### Table of minimum direct gaps: crystals of four elements

The table lists minimum direct gaps for 8 crystals of four elements, calculated with LDA in SIESTA. All crystal structures had first been relaxed with r2SCAN. Mean atomic mass comes from the formula, not from the calculations.

```
crystal     structure  minimum direct gap (eV)  mean atomic mass (u)
ZnAlGaO4          I-4                     2.91                    32
InGaZnO4          R3m                     1.33                    45
SrCaSn2O6      P4/mmm                     2.03                    46
Ba2ZrGeO6       Fm-3m                     3.68                    53
CaSn2PbO6      P4/mmm                     2.09                    58
HfGeN2O            Cc                     3.41                    59
Ba3Zr2HfO9     P4/mmm                     3.31                    61
AlIn3AsP3          Cm                     0.83                    67
```

Of all entries, Ba2ZrGeO6 has the largest minimum direct gap (3.68 eV) and AlIn3AsP3 the smallest (0.83 eV). Here minimum direct gap says little about mean atomic mass.